Electron affinity, ionisation energy and minimum direct gap of films with (100) faces

Values of electron affinity, ionisation energy and minimum direct gap were computed with LDA in GPAW for 7 films with (100) faces. They are listed below. The calculations used crystal structures relaxed with r2SCAN.

\begin{tabular}{lrrrrr}
\hline
crystal & crystal structure & film & electron affinity (eV) & ionisation energy (eV) & minimum direct gap (eV) \\
\hline
GeO2(100) & rutile & 11.1 Å & 6.534 & 8.6 & 2.0 \\
HfSnO4(100) & Cmmm & 13.5 Å & 6.349 & 7.8 & 1.5 \\
Mg2SeS(100) & Pmmn & 3.8 Å & 3.926 & 5.7 & 1.8 \\
Zn3TeSeS(100) & Imm2 & 8.1 Å & 4.084 & 5.6 & 1.5 \\
Cd2TeSe(100) & P4/nmm & 8.3 Å & 4.141 & 5.0 & 0.9 \\
Li2InSbSe4(100) & I-4m2 & 8.4 Å & 4.666 & 4.9 & 0.2 \\
Si2Sn(100) & I-4m2 & 6.1 Å, H-capped & 3.796 & 4.7 & 0.9 \\
\hline
\end{tabular}

The largest minimum direct gap in the table is that of GeO2(100), 2.0 eV, and the smallest is that of Li2InSbSe4(100), 0.2 eV. There is a tendency for the minimum direct gap to be larger in crystals whose ionisation energy is higher. HfSnO4(100) has a higher ionisation energy than Mg2SeS(100) (7.8 eV against 5.7 eV), but its minimum direct gap is smaller (1.5 eV against 1.8 eV).